## Computed volumes per atom for crystals of space group Pa-3

This memo covers 8 crystals of space group Pa-3. Their volumes per atom come from LDA calculations run in VASP 6.6.1 and are given in the table that follows. The mean atomic mass in the table is not a calculated result. It follows directly from the formula.

```
crystal,mean atomic mass (u),volume per atom (Å³)
SnO2,50.2,10.88
RuS2,55.1,14.25
PdSb2,116.6,22.03
FeS2,40.0,12.32
MgO2,18.8,8.99
ZrP2O7,26.5,14.85
PtSb2,146.2,22.14
PtAs2,115.0,17.56
```

The largest volume per atom in the table belongs to PtSb2, and the smallest volume per atom belongs to MgO2. The table shows a positive tendency between mean atomic mass and volume per atom. A higher mean atomic mass mostly comes with a larger volume per atom. SnO2 and ZrP2O7 go against this tendency. The mean atomic mass of SnO2 (50.2 u) is higher than that of ZrP2O7 (26.5 u), yet its volume per atom (10.88 Å³) is smaller than the volume per atom of ZrP2O7 (14.85 Å³).